### Crystals of four elements: maximum zone-centre phonon frequency without LO shift and volume per atom

For 16 crystals of four elements we calculated the maximum zone-centre phonon frequency without LO shift and volume per atom with PET-OMat-S in UPET 0.3.1, and the results are gathered in the table below.

| crystal | max. phonon at Γ, no LO shift (cm⁻¹) | volume per atom (Å³) |
|---|---|---|
| Cs4NbBiI12 (R-3m) | 186 | 50.351 |
| CaCdSeS (Pmm2) | 271 | 30.706 |
| In2Ag2Au3Bi3 (C2/m) | 148 | 25.163 |
| Ca2Ag2TeC (P-6m2) | 226 | 22.963 |
| Cu2GeP2Cl2 (Fmm2) | 428 | 21.003 |
| TaNb3Bi2As2 (Cm) | 268 | 20.573 |
| Cu2B2Te3S (C2) | 568 | 19.742 |
| In2Au3Pd2Si3 (P2/m) | 354 | 18.413 |
| YHf3Mn3Ge6 (P6mm) | 289 | 17.844 |
| Cs4MnNi3F12 (R-3m) | 439 | 16.889 |
| HfTi2Ni2Si3 (Pm) | 469 | 14.678 |
| BaV2PbO6 (P-6m2) | 648 | 13.998 |
| Co2Pd2RuSi5 (P4mm) | 402 | 12.534 |
| Ti2VMoO8 (Cmm2) | 838 | 10.929 |
| Ta2VRu2N5 (P-6m2) | 641 | 10.315 |
| TiNbCrN3 (Imm2) | 575 | 9.879 |

- As a rule of thumb for this table, a larger volume per atom goes along with a lower maximum zone-centre phonon frequency without LO shift, though not in every case.
- The tendency does not hold for Cu2B2Te3S and Co2Pd2RuSi5. Although the volume per atom of Cu2B2Te3S is larger (19.742 Å³ against 12.534 Å³), its maximum zone-centre phonon frequency without LO shift is higher than that of Co2Pd2RuSi5 (568 cm⁻¹ against 402 cm⁻¹).
- Cu2GeP2Cl2 and YHf3Mn3Ge6 also go against the tendency. The volume per atom of Cu2GeP2Cl2 is larger at 21.003 Å³, compared with 17.844 Å³ for YHf3Mn3Ge6, but its maximum zone-centre phonon frequency without LO shift is higher, 428 cm⁻¹ against 289 cm⁻¹.
- For the 3 crystals that contain vanadium, the maximum zone-centre phonon frequency without LO shift averages 709 cm⁻¹, whereas the other crystals come to 356 cm⁻¹ on average.